**Calculated values of formation energies for crystals of the Cu3Au type**

The table collects the calculated formation energies of 12 crystals of the Cu3Au type, obtained with PBE as implemented in SIESTA. The mean atomic mass is not a result of the calculations but follows directly from the chemical formula.

```
crystal	mean atomic mass (u)	formation energy (eV/atom)
Al3Cu	36.1	-0.0366
AgP3	50.2	0.7166
Fe3Pd	68.5	0.0549
Fe3Ag	68.9	0.3424
Co3Rh	69.9	0.0547
CoRh3	91.9	0.0485
ScIn3	97.4	-0.3083
AgPd3	106.8	-0.0121
Zr3Hf	113.0	0.0496
NiW3	152.6	0.1932
CuPt3	162.2	-0.1023
AgBi3	183.7	0.1982
```

Values of the formation energy range from −0.3083 eV/atom for ScIn3 to 0.7166 eV/atom for AgP3. For the crystals considered here, formation energy and mean atomic mass vary largely independently of each other. A mean formation energy of 0.3113 eV/atom is obtained for the 4 crystals that contain silver, and one of −0.0058 eV/atom for the rest.